# Crystals that contain selenium: calculated volumes per atom

Using UPET, I obtained the volumes per atom of 16 crystals that contain selenium at the PET-OMat-S level. These calculated values are listed in the table. I obtained the mean atomic mass from the chemical formula alone, not from the calculations.

| crystal | mean atomic mass (u) | volume per atom (Å³) |
|---|---|---|
| Cd2Pb2TeSeS2 (Amm2) | 113.7 | 32.5 |
| Cd2PbSe2S (Imm2) | 103.7 | 31.9 |
| Cd6Te2SeS3 (P31m) | 92.1 | 30.0 |
| Sn6Te2Se3S (C2/m) | 103.0 | 29.0 |
| MgHgSe2 (P3m1) | 95.7 | 28.8 |
| Pb2SeS (R-3m) | 131.4 | 28.5 |
| Cd2SeS (I2_12_12_1) | 84.0 | 28.0 |
| InCuSe2 (I-42d) | 84.1 | 25.4 |
| CdNiAg3Se4 (P-43m) | 90.1 | 25.3 |
| Ag4Bi4Se7S (R3m) | 115.8 | 24.9 |
| Ga2NiSe4 (I-42m) | 73.4 | 24.2 |
| Zn2Cd2SeS3 (Fmm2) | 66.3 | 23.9 |
| TlMo6Se8 (R-3) | 94.1 | 22.6 |
| InAgSeS (R3m) | 83.4 | 21.7 |
| SrTaSeO2 (P4/mmm) | 75.9 | 17.6 |
| BeSe (rock salt) | 44.0 | 14.9 |

On the whole, the volume per atom rises with the mean atomic mass: where the mean atomic mass is higher, the volume per atom is mostly larger too. I find a departure from this tendency in Ag4Bi4Se7S and Cd6Te2SeS3. The mean atomic mass is 115.8 u for Ag4Bi4Se7S and 92.1 u for Cd6Te2SeS3, so it is higher for Ag4Bi4Se7S, yet the volume per atom of Ag4Bi4Se7S, 24.9 Å³, is smaller than the 30.0 Å³ of Cd6Te2SeS3. The comparison of TlMo6Se8 with Cd2SeS runs against the tendency too: the mean atomic mass is higher for TlMo6Se8 (94.1 u) than for Cd2SeS (84.0 u), but the volume per atom of TlMo6Se8 (22.6 Å³) is smaller than the 28.0 Å³ I calculate for Cd2SeS. The calculated volume per atom is smallest for BeSe, with 14.9 Å³, and largest for Cd2Pb2TeSeS2, with 32.5 Å³. The 3 crystals that contain lead have a mean volume per atom of 31.0 Å³, compared with 24.3 Å³ for the remaining ones. The crystals Cd2Pb2TeSeS2 and Ag4Bi4Se7S have nearly the same mean atomic mass, 113.7 u and 115.8 u, yet their volumes per atom differ clearly, 32.5 Å³ against 24.9 Å³.